# Computed densities of states near the Fermi level of crystals that contain silver

This table collects calculated densities of states near the Fermi level for 7 crystals that contain silver. The method throughout is PW91, and the program is VASP. The crystal structures were relaxed beforehand with PBEsol, a different method from the one used for the values here. Unlike the other columns, the mean atomic mass was not calculated but simply taken from the formula.

| crystal | structure | mean atomic mass (u) | DOS within 0.2 eV of the Fermi level (states/eV per atom) |
|---|---|---|---|
| CuAg2Sn | Pmn2_1 | 99.50 | 0.256 |
| Cu2AgSn | Amm2 | 88.42 | 0.258 |
| AgInTe2 | R3m | 119.47 | 0.475 |
| AgMo | P2_1/m | 101.91 | 0.537 |
| Ni4CuAgSn2 | Pm | 80.45 | 0.588 |
| CuAgIr | P3m1 | 121.21 | 0.737 |
| CoCuAg | P3m1 | 76.78 | 0.858 |

For these crystals the density of states near the Fermi level and the mean atomic mass appear unrelated, at least in any way that is clear from the table.